The table below lists surface energy and work function for 8 films with (100) faces. All values were calculated with PBEsol in GPAW.

<table>
<tr><th>crystal</th><th>crystal structure</th><th>film</th><th>surface energy (J/m²)</th><th>work function (eV)</th></tr>
<tr><td>Zr2Hf3TiN6(100)</td><td>C2/m</td><td>9.5 Å</td><td>2.913</td><td>3.160</td></tr>
<tr><td>TiSi(100)</td><td>Cmmm</td><td>16.3 Å</td><td>1.718</td><td>3.866</td></tr>
<tr><td>Ta2Se(100)</td><td>P4/nmm</td><td>6.7 Å</td><td>2.151</td><td>4.036</td></tr>
<tr><td>CuAgRu(100)</td><td>I4mm</td><td>3.9 Å</td><td>1.808</td><td>4.384</td></tr>
<tr><td>HfTa4C5(100)</td><td>C2/m</td><td>18.2 Å</td><td>3.937</td><td>4.454</td></tr>
<tr><td>TaAs2(100)</td><td>C2/m</td><td>8.1 Å</td><td>1.704</td><td>4.693</td></tr>
<tr><td>InAu3(100)</td><td>Pmmn</td><td>9.4 Å</td><td>0.849</td><td>4.926</td></tr>
<tr><td>MgCuSe2(100)</td><td>Pmn2_1</td><td>6.0 Å</td><td>0.451</td><td>5.439</td></tr>
</table>

Crystals with a higher surface energy mostly have a smaller work function. It is a tendency, not a strict rule. HfTa4C5(100) and TiSi(100) go against this. HfTa4C5(100) has the higher surface energy, 3.937 J/m² against 1.718 J/m². Yet its work function is larger, 4.454 eV against 3.866 eV.